## Calculated bulk modulus, Young's modulus, band gap and Debye temperature for crystals that contain oxygen

We ran AM05 calculations in SIESTA for 7 crystals that contain oxygen. The table shows the resulting bulk modulus, Young's modulus, band gap and Debye temperature.

```
crystal             bulk modulus (GPa)  Young's modulus (GPa)  band gap (eV)  elastic Debye temperature (K)
LiNbO3 (R3c)                       105                    157          3.345                          555.6
Ba2ZrHfO6 (P4/mmm)                 159                    254          3.168                          506.7
AlInO3 (R3m)                       185                    224          2.037                          580.6
ZnIn2O4 (spinel)                   146                    154          1.255                          421.8
Ba2ScTaO6 (P4/mmm)                 159                    257          0.981                          525.0
Cu3AgO2 (R-3m)                      93                     24          0.673                          158.5
Ba3GeO (Pm-3m)                      41                     66          0.000                          234.5
```

The largest band gap in the table belongs to LiNbO3, at 3.345 eV. The smallest belongs to Ba3GeO, at 0.000 eV. A higher Debye temperature mostly goes with a larger band gap here. The tendency does not hold for AlInO3 compared with LiNbO3. AlInO3 has the higher Debye temperature, 580.6 K against 555.6 K. Its band gap of 2.037 eV is still smaller than the 3.345 eV of LiNbO3.